For 6 crystals that contain barium we calculated the density, formation energy and band gap with WC, using SIESTA, and collected the results in the table below.

| crystal | density (g/cm³) | formation energy (eV/atom) | band gap (eV) |
|---|---|---|---|
| BaCaTi2O6 (Amm2) | 4.95 | -3.33 | 1.990 |
| BaZr2SnO6 (Pmm2) | 6.10 | -3.12 | 2.879 |
| BaZrO3 (cubic perovskite) | 6.24 | -3.54 | 3.055 |
| Ba4TiSnO8 (C2/m) | 6.36 | -2.97 | 2.833 |
| Ba3PdO4 (I4/mmm) | 6.78 | -2.24 | 2.009 |
| BaPb3 (R-3m) | 9.54 | -0.47 | 0.000 |

BaPb3 has the highest density in the table, at 9.54 g/cm³. The lowest density belongs to BaCaTi2O6, at 4.95 g/cm³. As a rule, the formation energy is higher where the density is higher. This is a tendency, not a strict law. Compare BaZrO3 with BaCaTi2O6. Although BaZrO3 has the higher density (6.24 g/cm³, against 4.95 g/cm³), its formation energy of -3.54 eV/atom is lower than the -3.33 eV/atom of BaCaTi2O6.